This table covers 7 crystals of space group Pnma. Listed are band gaps, calculated at the HSEsol level with the unnamed code. Geometries come from an earlier relaxation with r2SCAN. Mean atomic mass is taken from the formula and is not an output of the calculations.

| crystal | mean atomic mass (u) | band gap (eV) |
|---|---|---|
| Ni2GeO4F2 | 32.45 | 2.1 |
| V2GeO4F2 | 30.72 | 2.6 |
| TiO2 | 26.62 | 3.3 |
| Cr2GeO4F2 | 30.96 | 4.2 |
| ZrO2 | 41.07 | 4.4 |
| HfO2 | 70.16 | 4.9 |
| Al2GeO4F2 | 25.40 | 6.4 |

No clear link between band gap and mean atomic mass appears in these data.